**Minimum optical phonon frequency, Young's modulus, bulk modulus and maximum zone-centre phonon frequency without LO shift of crystals that contain vanadium**

Here 20 crystals that contain vanadium are set side by side by their minimum optical phonon frequency, Young's modulus, bulk modulus and maximum zone-centre phonon frequency without LO shift. Every value was computed with MACE-MPA-0 using MACE 0.3.16.

```
crystal       structure  min. optical phonon at Γ (cm⁻¹)  Young's modulus (GPa)  bulk modulus (GPa)  max. phonon at Γ, no LO shift (cm⁻¹)
HfTi2VO8           Pmmm                           -167.4                 237.46               207.1                                   783
TaNb2VO8           P2/m                             48.6                 164.12               154.3                                   691
V13Cu3           P4/mmm                             51.0                 141.82               160.5                                   241
Ta2VCN2            Amm2                             53.6                 194.06               266.5                                   591
Ta3V3N4            P4mm                             56.3                 291.84               265.4                                   571
Ti2VMn2Zn3         Amm2                             68.3                 124.05               103.8                                   228
NbVN2              Pmma                             71.8                 359.07               290.3                                   662
VW4C5             P-6m2                             79.6                 605.65               460.4                                   659
Nb2VWC4            Pmm2                             80.8                 314.68               338.6                                   590
HfVWC2              R3m                             86.2                 261.24               260.1                                   620
ZrVSiN              R3m                             91.4                 101.04               124.5                                   328
TiVWGe6              P2                            102.3                 255.40               156.8                                   292
V2WC3            I4/mmm                            106.1                 395.93               332.4                                   640
VW3Si8             Cmmm                            117.2                 429.88               271.4                                   400
V2W         cubic Laves                            117.7                 261.99               219.5                                   230
VCoP2          P6_3/mmc                            132.1                 244.49               197.5                                   365
VMoSe2            P-3m1                            155.1                 109.71                79.5                                   216
VCrAs2            P-3m1                            163.9                 139.48                77.9                                   237
V2FeW           Heusler                            199.5                 232.01               267.6                                   234
VCrO3               R-3                            199.5                 208.47               211.9                                   639
```

- At one end of the range stands VW4C5, whose Young's modulus of 605.65 GPa is the highest here. At the other end is ZrVSiN, with 101.04 GPa.
- There is a general trend linking the two properties. Crystals whose bulk modulus is higher mostly have a Young's modulus that is higher too.
- Not every crystal follows suit. Although Ta2VCN2 exceeds TiVWGe6 in bulk modulus, with 266.5 GPa against 156.8 GPa, its Young's modulus of 194.06 GPa is lower than that of TiVWGe6, which is 255.40 GPa.
- A near tie in bulk modulus (266.5 GPa for Ta2VCN2, 271.4 GPa for VW3Si8) does not carry over to the Young's modulus, which is 194.06 GPa for Ta2VCN2 and 429.88 GPa for VW3Si8.

The table lists phonon frequencies, and where one of them is negative, it represents an imaginary frequency. That is a sign that this form of the structure is not stable. Calculations like these do not establish that every crystal listed can be made, and some exist only as theoretical proposals.